Point defects in crystals that contain zinc: maximum atomic spin moment and maximum gap near the Fermi level

VASP 6.6.1 calculations at the HSE06 level provide the maximum atomic spin moment and maximum gap near the Fermi level listed here for 11 point defects in crystals that contain zinc. Structures used here come from an earlier relaxation with r2SCAN.

| crystal | crystal structure | defect | max. spin moment of an atom (μB) | max. gap near the Fermi level (eV) |
|---|---|---|---|---|
| Cu2ZnSnS4 | I-4 | Cr-doped, cell of 32 atoms | 3.73 | 0.254 |
| Cu2ZnSnSe4 | I-4 | 20% Cr | 3.09 | 0.520 |
| ZnTe | zinc blende | Ir-doped, cell of 32 atoms | 1.64 | 1.095 |
| Mg2ZnO3 | P-6m2 | 8.33% Cu | 0.74 | 3.604 |
| ZnO | P6_3mc | 6.25% Cu | 0.61 | 0.818 |
| ScZnInO4 | R3m | In vacancy, cell of 27 atoms | 0.56 | 1.793 |
| Zn2Sn3O8 | P6_3mc | Zn vacancy (4-fold site), cell of 25 atoms | 0.53 | 1.569 |
| ZnI2 | – | S-doped, sheet, cell of 36 atoms | 0.48 | 2.397 |
| ZnGa2O4 | spinel | Ga vacancy, cell of 27 atoms | 0.42 | 2.121 |
| ZnS | zinc blende | B-doped, cell of 54 atoms | 0.09 | 2.866 |
| Zn4GeSnO8 | F-43m | Sn-on-Zn antisite, cell of 28 atoms | 0.00 | 1.803 |

The table shows a tendency for a larger maximum atomic spin moment to go along with a smaller maximum gap near the Fermi level. Not every pair follows this. For Mg2ZnO3 with 8.33% Cu, the maximum atomic spin moment is larger than for the Sn-on-Zn antisite in Zn4GeSnO8 (0.74 μB against 0.00 μB), but the maximum gap near the Fermi level is larger (3.604 eV against 1.803 eV). Averaged over the 4 crystals that contain tin, the maximum gap near the Fermi level is 1.036 eV. For the rest it is 2.099 eV.